Results for films with (11-20) faces: band gap, electron affinity and ionisation energy

The table lists band gap, electron affinity and ionisation energy for 15 films with (11-20) faces, calculated with LDA in SIESTA 5.4.2. Relaxation of the structures was done earlier with PBEsol.

```
crystal            crystal structure    film  band gap (eV)  electron affinity (eV)  ionisation energy (eV)
BaSrZnAs2(11-20)                P3m1   6.6 Å           0.97                   2.636                    3.61
CaAl2Si2(11-20)                P-3m1   8.3 Å           0.33                   3.476                    3.81
TiSiC2(11-20)                    R3m   6.3 Å           0.70                   3.534                    4.23
Pb5SeS4(11-20)                  R-3m   8.4 Å           1.12                   3.573                    4.69
Pb5Te2S3(11-20)                 R-3m   8.6 Å           1.01                   3.751                    4.76
B2SbAs(11-20)                    R3m   7.1 Å           0.37                   4.835                    5.21
AlGa2In2P5(11-20)                R3m   6.0 Å           0.48                   4.953                    5.44
ZnSiN2(11-20)                   R-3m   8.5 Å           1.54                   3.967                    5.50
Al2AsP(11-20)                    R3m  13.8 Å           0.82                   4.703                    5.53
Cd2TeSe(11-20)                  P3m1   6.7 Å           1.82                   3.902                    5.73
ZnCdO2(11-20)                   P3m1  10.1 Å           0.75                   5.170                    5.92
Zn3SeS2(11-20)                   R3m   5.8 Å           2.84                   3.291                    6.14
ZrZnO3(11-20)                    R3c   7.9 Å           3.27                   3.258                    6.52
Al2O3(11-20)                     R3m   7.6 Å           3.17                   3.879                    7.05
LiTaO3(11-20)                    R3c  10.3 Å           3.31                   3.795                    7.10
```

Where the band gap is larger, the ionisation energy is usually higher too. One case against the tendency is BaSrZnAs2(11-20) versus B2SbAs(11-20): band gap 0.97 eV against 0.37 eV, but ionisation energy 3.61 eV against 5.21 eV, so the ionisation energy of BaSrZnAs2(11-20) is lower. For the 4 entries that contain oxygen, the mean band gap comes to 2.62 eV, compared with 1.09 eV for the rest. The band gap spans from 0.33 eV for CaAl2Si2(11-20) to 3.31 eV for LiTaO3(11-20).